### Crystals of space group Im-3m and their elastic constant C44 and minimum optical phonon frequency

For this table we took 12 crystals of space group Im-3m and ran MACE-MPA-0 calculations in MACE 0.3.16 to get their elastic constant C44 and minimum optical phonon frequency.

```
crystal       C44 (GPa)  min. optical phonon at Γ (cm⁻¹)
NiRh7            110.81                          -147.55
Al5Co3           121.27                          -114.64
Ta4Co7Ge6        110.45                           -31.44
Cs4CaPb3Br12       4.97                           -28.72
Mn3Fe5           142.84                            87.76
Ta7W              41.00                            89.31
CoW7             134.68                            93.71
Mn3FeRu12        187.27                            96.20
Ti4Co7Si6        127.29                           111.99
Fe7W             122.68                           129.36
NbMo7             80.03                           151.81
V7Ru              53.31                           166.79
```

Of all the crystals, Mn3FeRu12 had the highest elastic constant C44, 187.27 GPa, and Cs4CaPb3Br12 had the lowest elastic constant C44, 4.97 GPa. We looked for a link between elastic constant C44 and minimum optical phonon frequency and, for these crystals, did not find a clear one.

The 3 crystals that contain iron had a mean elastic constant C44 of 150.93 GPa, compared with 87.09 GPa for the others. The elastic constant C44 alone did not settle the minimum optical phonon frequency. Al5Co3 at 121.27 GPa and Fe7W at 122.68 GPa were close in elastic constant C44, yet their minimum optical phonon frequencies were -114.64 cm⁻¹ and 129.36 cm⁻¹. We wrote the imaginary phonon frequencies as negative numbers in the table. Wherever one showed up, it told us the structure was not stable as it stood.